Calculations with LDA, carried out in GPAW 26.7.0 with local orbitals, yielded the ionisation energy and band gap of the 8 sheets that contain selenium shown in the table. Before the present calculations, all structures had been relaxed using PBE+D3(BJ).

```
crystal            form  ionisation energy (eV)  band gap (eV)
Sb2TeSe2       3 layers                    5.09          0.307
As2Se3         2 layers                    5.10          1.094
InSe           3 layers                    5.55          0.673
AgBiP2Se6      2 layers                    5.58          1.175
HfSe2      single layer                    5.63          0.347
GaSe       single layer                    5.82          1.880
GaInSeS        2 layers                    5.86          0.999
ZrSeS      single layer                    5.93          0.441
```

With 5.93 eV, the ionisation energy of ZrSeS is the highest in the table. That of Sb2TeSe2, 5.09 eV, is the lowest. In the present data, the ionisation energy and the band gap are not related in any evident way.